Data on effective hole mass, volume per atom and band gap for crystals that contain lead

Listed below are 8 crystals that contain lead with their effective hole mass, volume per atom and band gap, as obtained from rVV10 calculations in the unnamed code.

```
crystal	hole mass (mₑ)	volume per atom (Å³)	band gap (eV)
SrPbO2 (Pmc2_1)	0.30	18.1	1.1
ZnPbSe2 (P3m1)	0.45	30.7	0.5
Pb2SO (Pmc2_1)	0.47	25.1	0.8
TiSnPb2O6 (P4mm)	0.64	14.5	1.1
ScPbAsI2 (P-6m2)	0.72	41.0	0.7
ZnPb2Br6 (I4/mmm)	1.02	29.1	1.0
PbO (Pbcm)	2.07	20.0	1.8
PbO (P6_3mc)	2.07	21.8	1.5
```

The band gap is largest for PbO (Pbcm) (1.8 eV) and smallest for ZnPbSe2 (0.5 eV). Where the band gap is larger, the volume per atom is mostly smaller. The tendency does not hold in every case. Compare PbO (Pbcm) and TiSnPb2O6: the former has the larger band gap (1.8 eV against 1.1 eV), but its volume per atom is larger (20.0 Å³ against 14.5 Å³). Among the 5 crystals that contain oxygen, the band gap averages 1.3 eV. The other crystals average 0.7 eV.